Crystals that contain aluminium compared by formation energy and band gap

ABINIT 10.8.3 calculations with PBE gave the formation energy and band gap of the 20 crystals that contain aluminium in the table. The mean atomic mass follows directly from each formula and is not an output of the calculations. Such calculations cannot tell whether all of these crystals can be prepared. Some of them are known only on paper.

\begin{tabular}{lrrr}
\hline
crystal & formation energy (eV/atom) & mean atomic mass (u) & band gap (eV) \\
\hline
SrMgTaAlO6 (F-43m) & -2.7478 & 42 & 1.971 \\
LaAlO3 (P3m1) & -2.7252 & 43 & 2.052 \\
TaAlO4 (P-4m2) & -2.7022 & 45 & 3.071 \\
RbAlGeO4 (P6\_3) & -2.2421 & 36 & 3.813 \\
AlCuO2 (P6\_3/mmc) & -2.0315 & 31 & 1.770 \\
NaAlGaAgO4 (P-3m1) & -1.6930 & 36 & 0.363 \\
Sc2AlGa2N5 (I4mm) & -0.9629 & 33 & 0.419 \\
Al3CuPtRh3 (P4mm) & -0.8468 & 81 & 0.000 \\
Al3CuPd3Pt (P4mm) & -0.7420 & 82 & 0.000 \\
TiAlRu2 (P4/mmm) & -0.7305 & 69 & 0.000 \\
AlGaAg2S4 (Aem2) & -0.5875 & 55 & 0.354 \\
Al3InP2N2 (Pm) & -0.5569 & 36 & 0.000 \\
Al3GaIn4N8 (Cm) & -0.4430 & 45 & 0.767 \\
AlGaInB3P3N3 (P3) & -0.4335 & 32 & 0.504 \\
AlGa5P2N4 (Cm) & -0.3695 & 41 & 0.000 \\
Al6Co2Ni (P-3m1) & -0.3402 & 38 & 0.000 \\
Ta4AlTe8 (F-43m) & -0.3282 & 136 & 0.000 \\
TiAl12WMo2 (P-1) & -0.2907 & 47 & 0.000 \\
AlGaInSb3 (P3m1) & -0.1330 & 96 & 0.000 \\
AlCo2Bi (P2\_1) & 0.1524 & 88 & 0.000 \\
\hline
\end{tabular}

Sorting by band gap roughly reverses the order by formation energy, with lower formation energies mostly among crystals of larger band gap. The tendency fails for AlGaInB3P3N3 compared with Al3CuPtRh3. Its band gap is larger (0.504 eV against 0.000 eV), but its formation energy is higher (-0.4335 eV/atom against -0.8468 eV/atom). Compared with Al3CuPd3Pt, Al3GaIn4N8 too combines a larger band gap (0.767 eV against 0.000 eV) with a higher formation energy (-0.4430 eV/atom against -0.7420 eV/atom). Of all entries, AlCo2Bi reaches the highest formation energy, 0.1524 eV/atom, while SrMgTaAlO6 has the lowest formation energy, -2.7478 eV/atom. The 6 crystals that contain oxygen have a mean formation energy of -2.3570 eV/atom, the others one of -0.4723 eV/atom.